## Ionisation energy, electron affinity and minimum direct gap in a set of films that contain tin

The table below lists the ionisation energy, electron affinity and minimum direct gap of 9 films that contain tin, as calculated with HSE06 in VASP. The calculations use structures that had previously been relaxed with r2SCAN.

| crystal | crystal structure | film | ionisation energy (eV) | electron affinity (eV) | minimum direct gap (eV) |
|---|---|---|---|---|---|
| SnPbTeSe(100) | P4/nmm | 4.4 Å | 4.942 | 3.327 | 1.749 |
| SiSn(010) | Imm2 | 11.1 Å, H-capped | 4.956 | 3.590 | 1.366 |
| SnTe(110) | rock salt | 9.1 Å | 4.744 | 3.772 | 0.991 |
| Sn3N4(0001) | P6_3/m | 6.9 Å | 5.807 | 4.939 | 0.886 |
| SnSe(110) | rock salt | 12.6 Å | 4.738 | 3.744 | 1.045 |
| Sn3TeSeS(11-20) | P3m1 | 8.5 Å | 4.809 | 3.549 | 1.526 |
| Si5Sn(010) | Imm2 | 5.9 Å, H-capped | 4.701 | 2.927 | 1.774 |
| SnPb2Se3(100) | Immm | 4.3 Å | 5.101 | 3.107 | 2.171 |
| Sn2Pb3Se4S(11-20) | R3m | 4.2 Å | 5.029 | 3.154 | 1.894 |

The largest electron affinity is found for Sn3N4(0001) and the smallest for Si5Sn(010). The electron affinity and the minimum direct gap tend to move in opposite directions: where the electron affinity is larger, the minimum direct gap is usually smaller. Compare SnPb2Se3(100) with Si5Sn(010). The electron affinity is larger for SnPb2Se3(100) (3.107 eV, against 2.927 eV), while the minimum direct gap of SnPb2Se3(100) is larger (2.171 eV, against 1.774 eV). For the 3 crystals that contain lead, the electron affinity averages 3.196 eV, against 3.753 eV for the other crystals.